For 6 point defects in crystals that contain fluorine, the maximum atomic spin moment and gap between filled and empty levels have been calculated with optB88-vdW, using SIESTA 5.4.2. The results are collected in the table below.

| crystal | crystal structure | defect | max. spin moment of an atom (μB) | gap between filled and empty levels (eV) |
|---|---|---|---|---|
| GaInF6 | R-3 | Cd-doped, cell of 32 atoms | 0.12 | 0.00 |
| BaSrF4 | R-3m | K-doped, cell of 24 atoms | 0.14 | 0.00 |
| CaF2 | fluorite | F vacancy, cell of 23 atoms | 0.15 | 0.72 |
| Na2CaOF2 | P4/mmm | Na vacancy, cell of 23 atoms | 0.27 | 0.00 |
| InF3 | R-3c | Pb-doped, cell of 32 atoms | 0.29 | 0.14 |
| MnNiF6 | R-3 | Ti-doped, cell of 32 atoms | 2.72 | 0.98 |

On the whole, maximum atomic spin moment and gap between filled and empty levels move in the same direction across the table, although individual crystals depart from this. One departure from the trend concerns the Na vacancy in Na2CaOF2 and the F vacancy in CaF2. With a maximum atomic spin moment of 0.27 μB, the Na vacancy in Na2CaOF2 lies above the F vacancy in CaF2 at 0.15 μB, but its gap between filled and empty levels, 0.00 eV, is smaller than that of the F vacancy in CaF2, 0.72 eV.